Entries: 9 crystals of three elements. For each, mean nearest-neighbour distance and maximum atomic spin moment as calculated with r2SCAN+rVV10 (unnamed code).

| crystal | mean nearest-neighbour distance (Å) | max. spin moment of an atom (μB) |
|---|---|---|
| CdCoSe2 (P-4m2) | 2.6032 | 2.5 |
| MnSnSe4 (C2/m) | 2.5479 | 3.4 |
| SrEu3O4 (Pm-3m) | 2.5261 | 6.6 |
| TiFeCl6 (R3) | 2.3774 | 3.7 |
| CoSnO3 (R-3) | 2.0341 | 2.6 |
| ThFe2H2 (P6/mmm) | 2.0201 | 2.4 |
| ZrVF6 (Fm-3m) | 2.0175 | 2.2 |
| SrCo2O3 (Cmmm) | 1.9723 | 1.2 |
| Ir3WO8 (Immm) | 1.9575 | 0.4 |

Crystals with a larger maximum atomic spin moment mostly have a larger mean nearest-neighbour distance as well. Counterexample: maximum atomic spin moment of TiFeCl6 is larger than that of CdCoSe2 (3.7 μB, 2.5 μB), yet the mean nearest-neighbour distance of TiFeCl6 is smaller (2.3774 Å, 2.6032 Å). SrEu3O4 has the largest maximum atomic spin moment in the table, 6.6 μB. Ir3WO8 has the smallest, 0.4 μB.